### Table of elastic constant C44 and elastic constant C12 for crystals of space group I-4

We calculate the elastic constant C44 and elastic constant C12 of 16 crystals of space group I-4 with GFN1-xTB in tblite 0.8.0, and the table below gives the results.

| crystal | C44 (GPa) | C12 (GPa) |
|---|---|---|
| ZrSi5N8 | 74.85 | 183.9 |
| HfSi5N8 | 80.96 | 170.4 |
| Al4SbAsP2 | 43.74 | 57.1 |
| Si9Sn | 54.00 | 56.5 |
| Al4As2PN | 47.97 | 58.1 |
| TiSi4GeN8 | 97.56 | 153.3 |
| In4As2PN | 21.87 | 51.9 |
| Ga5As4P | 38.20 | 38.4 |
| In5SbP4 | 26.67 | 49.3 |
| Ga4InAs4P | 36.78 | 42.5 |
| Al5SbP4 | 44.44 | 45.6 |
| ZrSi4GeN8 | 76.20 | 174.2 |
| Al4GaAsP4 | 47.72 | 44.7 |
| Al5AsP4 | 48.72 | 45.1 |
| Al4GaAs5 | 38.23 | 45.6 |
| TiSi5N8 | 101.80 | 167.6 |

The elastic constant C44 tends to rise with the elastic constant C12: where the elastic constant C12 is higher, the elastic constant C44 is mostly higher too. The tendency does not hold for In4As2PN and Al4GaAsP4. Although In4As2PN has the higher elastic constant C12 of the two, 51.9 GPa against 44.7 GPa, its elastic constant C44 of 21.87 GPa is lower than the 47.72 GPa of Al4GaAsP4. The tendency fails for Al4SbAsP2 and Al5AsP4 too. Here Al4SbAsP2 reaches the higher elastic constant C12 (57.1 GPa against 45.1 GPa), and yet the elastic constant C44 of Al4SbAsP2 is lower than that of Al5AsP4, at 43.74 GPa compared with 48.72 GPa. Going down the group in the series TiSi5N8 101.80 GPa, ZrSi5N8 74.85 GPa, HfSi5N8 80.96 GPa, the elastic constant C44 changes direction along the way.